## How crystals of space group C2/m that contain tin compare in densities of states near the Fermi level

For 15 crystals of space group C2/m that contain tin, we calculate the densities of states near the Fermi level with r2SCAN, running the calculations in VASP, and collect the results in the table below. One column, the mean atomic mass, stands apart: the formula determines it, not the calculations.

```
crystal     DOS within 0.2 eV of the Fermi level (states/eV per atom)  mean atomic mass (u)
NiCuAg2Sn4                                                       0.34                101.60
GeSn                                                             0.40                 95.67
Ni3Sn4                                                           0.40                 92.99
Co2NiCuSn4                                                       0.58                 89.37
Cu3AuSn4                                                         0.30                107.81
CuAu3Sn4                                                         0.32                141.16
InAgSn2                                                          0.41                115.03
Ge2Sn                                                            0.02                 87.99
NiCuAu2Sn4                                                       0.33                123.88
ZnSnO2                                                           0.11                 54.02
WGeSn                                                            0.26                125.06
Ag2Pd3Sn                                                         0.31                108.95
CaCu2Sn2                                                         0.35                 80.92
NiCuPd2Sn4                                                       0.44                101.24
CoNiAu2Sn4                                                       0.48                123.30
```

Co2NiCuSn4 has the highest density of states near the Fermi level in the table, 0.58 states/eV per atom, while Ge2Sn has the lowest, 0.02 states/eV per atom. We find no obvious pattern linking the mean atomic mass to the density of states near the Fermi level across the table.